Density of states near the Fermi level, mean nearest-neighbour distance and net spin moment per atom of films with (111) faces: calculated values

For 6 films with (111) faces, the density of states near the Fermi level, mean nearest-neighbour distance and net spin moment per atom were computed with PBEsol in VASP, and the results appear in the table.

| crystal | crystal structure | film | DOS within 0.2 eV of the Fermi level (states/eV per atom) | mean nearest-neighbour distance (Å) | net moment per atom (μB) |
|---|---|---|---|---|---|
| Fe3Ni(111) | Cu3Au type | 8.1 Å | 1.30 | 2.45 | 2.0 |
| Fe(111) | bcc | 6.4 Å | 1.20 | 2.34 | 2.4 |
| Co(111) | fcc | 18.0 Å | 1.08 | 2.42 | 1.6 |
| Cs2IrCl6(111) | Fm-3m | 5.8 Å | 0.79 | 2.59 | 0.1 |
| La2MnGa6(111) | Fm-3m | 5.1 Å | 0.68 | 2.61 | 0.2 |
| Fe2Co3Si4(111) | – | 9 Å, Fe at the surface | 0.38 | 2.27 | 0.7 |

The highest density of states near the Fermi level belonged to Fe3Ni(111) (1.30 states/eV per atom), the lowest to Fe2Co3Si4(111) (0.38 states/eV per atom). The net spin moment per atom and the density of states near the Fermi level tended to go up together in this table. The tendency did not hold for Fe2Co3Si4(111) and Cs2IrCl6(111). Although Fe2Co3Si4(111) had the larger net spin moment per atom, 0.7 μB against 0.1 μB, its density of states near the Fermi level was lower (0.38 states/eV per atom against 0.79 states/eV per atom).